**Maximum zone-centre phonon frequency without LO shift and density of states near the Fermi level of crystals that contain silver**

The values in this table are calculated maximum zone-centre phonon frequency without LO shift and density of states near the Fermi level for 16 crystals that contain silver, obtained with PBEsol as implemented in VASP. The mean atomic mass is taken from the formula rather than from the calculations.

```json
[
  {"crystal": "AgBiTe2", "structure": "R-3m", "max. phonon at Γ, no LO shift (cm⁻¹)": 117, "mean atomic mass (u)": 143, "DOS within 0.2 eV of the Fermi level (states/eV per atom)": 0.183},
  {"crystal": "ZnAg2Sn", "structure": "Heusler", "max. phonon at Γ, no LO shift (cm⁻¹)": 119, "mean atomic mass (u)": 100, "DOS within 0.2 eV of the Fermi level (states/eV per atom)": 0.327},
  {"crystal": "InAg", "structure": "P4/mmm", "max. phonon at Γ, no LO shift (cm⁻¹)": 127, "mean atomic mass (u)": 111, "DOS within 0.2 eV of the Fermi level (states/eV per atom)": 0.334},
  {"crystal": "AgAu2", "structure": "Immm", "max. phonon at Γ, no LO shift (cm⁻¹)": 143, "mean atomic mass (u)": 167, "DOS within 0.2 eV of the Fermi level (states/eV per atom)": 0.261},
  {"crystal": "NiAg5Sn2", "structure": "Pmm2", "max. phonon at Γ, no LO shift (cm⁻¹)": 181, "mean atomic mass (u)": 104, "DOS within 0.2 eV of the Fermi level (states/eV per atom)": 0.344},
  {"crystal": "InAg2Sb", "structure": "P-6m2", "max. phonon at Γ, no LO shift (cm⁻¹)": 189, "mean atomic mass (u)": 113, "DOS within 0.2 eV of the Fermi level (states/eV per atom)": 0.349},
  {"crystal": "AgF", "structure": "rock salt", "max. phonon at Γ, no LO shift (cm⁻¹)": 194, "mean atomic mass (u)": 63, "DOS within 0.2 eV of the Fermi level (states/eV per atom)": 0.642},
  {"crystal": "AgMo", "structure": "Pmma", "max. phonon at Γ, no LO shift (cm⁻¹)": 207, "mean atomic mass (u)": 102, "DOS within 0.2 eV of the Fermi level (states/eV per atom)": 0.823},
  {"crystal": "AgMo", "structure": "Cmmm", "max. phonon at Γ, no LO shift (cm⁻¹)": 211, "mean atomic mass (u)": 102, "DOS within 0.2 eV of the Fermi level (states/eV per atom)": 0.671},
  {"crystal": "AlAg", "structure": "P4/nmm", "max. phonon at Γ, no LO shift (cm⁻¹)": 278, "mean atomic mass (u)": 67, "DOS within 0.2 eV of the Fermi level (states/eV per atom)": 0.385},
  {"crystal": "AlCuAg", "structure": "P3m1", "max. phonon at Γ, no LO shift (cm⁻¹)": 293, "mean atomic mass (u)": 66, "DOS within 0.2 eV of the Fermi level (states/eV per atom)": 0.304},
  {"crystal": "AlCo2Ag", "structure": "P4/mmm", "max. phonon at Γ, no LO shift (cm⁻¹)": 305, "mean atomic mass (u)": 63, "DOS within 0.2 eV of the Fermi level (states/eV per atom)": 1.184},
  {"crystal": "TiAl2Ag", "structure": "I-4m2", "max. phonon at Γ, no LO shift (cm⁻¹)": 322, "mean atomic mass (u)": 52, "DOS within 0.2 eV of the Fermi level (states/eV per atom)": 0.763},
  {"crystal": "LiCdAg2", "structure": "P4/mmm", "max. phonon at Γ, no LO shift (cm⁻¹)": 363, "mean atomic mass (u)": 84, "DOS within 0.2 eV of the Fermi level (states/eV per atom)": 0.306},
  {"crystal": "SrAg2Si2", "structure": "I4/mmm", "max. phonon at Γ, no LO shift (cm⁻¹)": 405, "mean atomic mass (u)": 72, "DOS within 0.2 eV of the Fermi level (states/eV per atom)": 0.289},
  {"crystal": "AgO", "structure": "P4_2/mmc", "max. phonon at Γ, no LO shift (cm⁻¹)": 474, "mean atomic mass (u)": 62, "DOS within 0.2 eV of the Fermi level (states/eV per atom)": 0.439}
]
```

Crystals with a higher maximum zone-centre phonon frequency without LO shift mostly have a lower mean atomic mass. The tendency does not hold for LiCdAg2 and AgF. Although the maximum zone-centre phonon frequency without LO shift of LiCdAg2, 363 cm⁻¹, is higher than that of AgF, 194 cm⁻¹, its mean atomic mass of 84 u is higher than the 63 u of AgF. At 474 cm⁻¹, the maximum zone-centre phonon frequency without LO shift of AgO is the highest in the table. The lowest is that of AgBiTe2, at 117 cm⁻¹.